The table below lists 17 crystals of space group R3 with their Debye temperature and elastic constant C12. All of these values come from SevenNet-0 calculations run in SevenNet.

```
crystal	elastic Debye temperature (K)	C12 (GPa)
ScAlO3	737.19	132
AlGa3O6	605.91	167
Sc3InO6	546.38	141
AlGa2InO6	542.36	157
MgZrCdGeO6	533.67	125
Ti2GaCuO6	485.69	168
AlIn3O6	458.92	142
ScAlSnPbO6	426.83	113
Cd2SiGeO6	410.77	137
Sc2TiBiO6	405.60	121
GaIn2BiO6	357.67	128
LiTaNbAgO6	349.17	70
Sc2RuBiO6	347.15	120
In3SbO6	345.15	133
Li2NbVO6	331.06	67
Hf3Ge3N8	324.78	118
GaInBi2O6	293.74	112
```

The elastic constant C12 spans from 67 GPa for Li2NbVO6 up to 168 GPa for Ti2GaCuO6. In general, a higher elastic constant C12 comes with a higher Debye temperature in this table, with some exceptions. One pair that breaks the pattern is In3SbO6 and ScAlSnPbO6. The elastic constant C12 of In3SbO6 is 133 GPa and that of ScAlSnPbO6 is 113 GPa, yet the Debye temperature of In3SbO6, 345.15 K, is lower than the 426.83 K of ScAlSnPbO6. For ScAlO3 and In3SbO6 the elastic constant C12 is almost equal, 132 GPa versus 133 GPa. The Debye temperature is not: 737.19 K versus 345.15 K.